Below are the defect formation energy and gap between filled and empty levels of 10 point defects in crystals that contain cadmium. The calculations used PBEsol as implemented in Quantum ESPRESSO.

\begin{tabular}{lrrrr}
\hline
crystal & crystal structure & defect & defect formation energy (eV) & gap between filled and empty levels (eV) \\
\hline
Cd4TeSeS2 & Amm2 & S-on-Te antisite, cell of 32 atoms & -0.7 & 0.32 \\
Zn5Cd5Te8S2 & Cm & Zn interstitial, cell of 41 atoms & 1.3 & 0.68 \\
CdHg5Te6 & P1 & Hg vacancy (site 1 of 3), cell of 23 atoms & 1.4 & 0.00 \\
CdHgSeS & R3m & S vacancy, −3\% biaxial strain in the (0001) plane, cell of 27 atoms & 1.5 & 0.72 \\
Zn4CdS5 & R3m & S vacancy (site 2 of 5), cell of 29 atoms & 3.8 & 1.59 \\
ZnCdSn2O6 & R3 & Zn-on-Cd antisite, cell of 40 atoms & -0.3 & 1.20 \\
Ga2CdGeN4 & I-4 & Ge-on-Cd antisite, cell of 32 atoms & 1.8 & 0.00 \\
MgZnCd2O4 & Pm & Cd vacancy (site 2 of 2), cell of 31 atoms & 4.8 & 0.00 \\
ZnCdSe2 & P3m1 & Zn interstitial, cell of 33 atoms & 1.8 & 0.00 \\
RbCdF3 & cubic perovskite & Cd interstitial, cell of 41 atoms & 2.9 & 1.88 \\
\hline
\end{tabular}

Sorting the rows by defect formation energy leaves the gap between filled and empty levels without any recognisable pattern.